For 7 crystals of space group P2/m that contain rhenium, minimum optical phonon frequency, lattice parameter c and shear modulus were computed with PET-OMat-S, using UPET 0.3.1, and are collected below.

| crystal | min. optical phonon at Γ (cm⁻¹) | c (Å) | shear modulus (GPa) |
|---|---|---|---|
| Nb2VRe | 146 | 5.254 | 65.0 |
| FeReS4 | 155 | 5.662 | 100.2 |
| MnReS4 | 155 | 5.701 | 101.5 |
| ZnReS4 | 75 | 5.854 | 43.2 |
| MgReS4 | 110 | 5.967 | 43.0 |
| ReMoO6 | −179 | 7.443 | 100.0 |
| ReWMoO9 | −118 | 7.451 | 105.7 |

On the whole, lattice parameter c and minimum optical phonon frequency move in opposite directions. Where the lattice parameter c is larger, the minimum optical phonon frequency is mostly lower. An exception is MnReS4 against Nb2VRe. Its lattice parameter c is larger (5.701 Å against 5.254 Å), yet its minimum optical phonon frequency is higher (155 cm⁻¹ against 146 cm⁻¹). Looking down the lattice parameter c column, the values run from 5.254 Å for Nb2VRe to 7.451 Å for ReWMoO9. In this table, a minus sign on a phonon frequency means that the frequency is imaginary, and with such a mode the structure cannot be stable in its present form.